The table listed the defect formation energy and maximum gap near the Fermi level of 9 point defects in crystals that contain sodium, calculated with PBE in Quantum ESPRESSO.

| crystal | crystal structure | defect | defect formation energy (eV) | max. gap near the Fermi level (eV) |
|---|---|---|---|---|
| NaCl | rock salt | Cl vacancy, cell of 31 atoms | 4.65 | 4.2 |
| NaLiNb2O6 | R3 | Na interstitial, cell of 41 atoms | 0.91 | 3.9 |
| Na2BrCl | R-3m | Na interstitial, cell of 29 atoms | 2.32 | 4.1 |
| Na5LiF6 | P-3m1 | Na vacancy (site 3 of 3), cell of 35 atoms | 5.88 | 6.3 |
| Na2ZnS2 | Ibam | Zn-on-Na antisite, cell of 30 atoms | 2.60 | 1.3 |
| NaBr | rock salt | O interstitial, cell of 33 atoms | 0.98 | 2.9 |
| Na2Li4CdCl8 | I4/mmm | F interstitial, cell of 31 atoms | -0.88 | 2.8 |
| NaSrIn3P4 | P-43m | In interstitial, cell of 37 atoms | 0.91 | 0.3 |
| NaCNO | R3m | Na vacancy, cell of 31 atoms | 4.68 | 4.5 |

Of the crystals listed, the Na vacancy in Na5LiF6 had the highest defect formation energy, 5.88 eV, and the F interstitial in Na2Li4CdCl8 had the lowest defect formation energy, -0.88 eV. The table showed a tendency for crystals of higher defect formation energy to have a larger maximum gap near the Fermi level. The tendency did not hold for the Zn-on-Na antisite in Na2ZnS2 and the Na interstitial in NaLiNb2O6. With a higher defect formation energy (2.60 eV against 0.91 eV), the Zn-on-Na antisite in Na2ZnS2 nevertheless had the smaller maximum gap near the Fermi level of the two (1.3 eV against 3.9 eV).